The table below holds the elastic constant C13, Poisson's ratio and shear modulus of 10 crystals that contain magnesium. All values were calculated with SevenNet-0+D3(BJ) in SevenNet.

\begin{tabular}{lrrrr}
\hline
crystal & structure & C13 (GPa) & Poisson's ratio & shear modulus (GPa) \\
\hline
Mg2GaAgSe4 & I-42m & 45 & 0.3743 & 13.9 \\
MgCdS2 & R3m & 41 & 0.3624 & 17.8 \\
MgZnCd2S4 & P3m1 & 44 & 0.3621 & 18.4 \\
MgCdSe2 & R3m & 35 & 0.3589 & 15.2 \\
MgTiO3 & R3c & 101 & 0.3096 & 71.2 \\
MgI2 & CdI2 type & 6 & 0.2910 & 7.6 \\
Mg2HfGeO6 & R3 & 85 & 0.2857 & 76.5 \\
MgBr2 & CdI2 type & 4 & 0.2679 & 9.3 \\
Mg2SiGeO6 & R3 & 80 & 0.2651 & 99.9 \\
MgCl2 & CdI2 type & 5 & 0.2493 & 11.7 \\
\hline
\end{tabular}

On the whole, the elastic constant C13 rises with the shear modulus, though not in every case. An exception is MgCdS2: its shear modulus is higher than that of Mg2GaAgSe4 (17.8 GPa against 13.9 GPa), yet its elastic constant C13 is lower (41 GPa against 45 GPa). The elastic constant C13 follows no single direction in the series MgCl2 5 GPa, MgBr2 4 GPa, MgI2 6 GPa, where one element moves down its group. Calculations of this kind do not show whether all of these crystals can be made, and some exist only on paper.